Band gap and ionisation energy for a set of films with (11-20) faces

We calculated band gap and ionisation energy for 11 films with (11-20) faces with PBE. SIESTA 5.4.2 was used for all runs. The results are listed below. Before these calculations, all structures had been relaxed with r2SCAN.

```
crystal          crystal structure             film  band gap (eV)  ionisation energy (eV)
ZnCdSeS(11-20)                 R3m            4.0 Å          2.587                    6.03
Zn2SeS(11-20)                 P3m1            5.8 Å          2.945                    5.93
KNO3(11-20)                    R3m            5.5 Å          3.311                    5.79
Zn5Te4Se(11-20)                R3m            4.2 Å          2.814                    5.49
Si3Sn(11-20)                  P3m1  4.0 Å, H-capped          2.747                    5.44
InP(11-20)                wurtzite            6.3 Å          1.350                    5.42
SnPbSe2(11-20)                R-3m           13.0 Å          0.758                    4.38
BaCd2P2(11-20)               P-3m1            8.9 Å          0.905                    3.51
Na2PtC2(11-20)               P-3m1            9.1 Å          0.199                    3.16
K2PtC2(11-20)                P-3m1            7.8 Å          0.448                    2.25
Rb2PdC2(11-20)               P-3m1           10.7 Å          1.514                    1.98
```

The band gap and the ionisation energy tend to increase together in this table. Compare Rb2PdC2(11-20) with SnPbSe2(11-20). The band gap is 1.514 eV for Rb2PdC2(11-20) and 0.758 eV for SnPbSe2(11-20). The ionisation energy is 1.98 eV for Rb2PdC2(11-20) and 4.38 eV for SnPbSe2(11-20), so Rb2PdC2(11-20) has the lower ionisation energy despite its larger band gap. ZnCdSeS(11-20) and Rb2PdC2(11-20) mark the two ends of the ionisation energy range. The value is 6.03 eV for ZnCdSeS(11-20) and 1.98 eV for Rb2PdC2(11-20). Of the crystals listed, 3 contain carbon. Their mean ionisation energy is 2.46 eV, against 5.25 eV for the others.